### Volume per atom, density and minimum direct gap of crystals of two elements

The volume per atom, density and minimum direct gap below are computed values. We got them with PW91 in GPAW, for 9 crystals of two elements.

```
crystal          volume per atom (Å³)  density (g/cm³)  minimum direct gap (eV)
GeTe (R3m)                      27.98              5.9                      0.8
Si3Sn (R3m)                     23.94              3.5                      0.3
Si3Sn (P-4m2)                   23.85              3.5                      0.5
ZnSe (wurtzite)                 23.46              5.1                      1.2
CaS (rock salt)                 23.26              2.6                      3.2
OsAs2 (Pnnm)                    17.41             10.8                      0.9
FeSe2 (Pnnm)                    16.75              7.1                      0.8
GeO2 (P3_121)                   14.36              4.0                      3.2
AlN (rock salt)                  8.46              4.0                      5.4
```

For the volume per atom, the two ends are GeTe at 27.98 Å³ and AlN at 8.46 Å³. Put the volume per atom next to the minimum direct gap. Mostly, when one goes up, the other goes down. The trend isn't perfect. Compare ZnSe with FeSe2. Volume per atom: 23.46 Å³ and 16.75 Å³. Minimum direct gap: 1.2 eV and 0.8 eV. So ZnSe has the larger volume per atom, but its minimum direct gap is larger.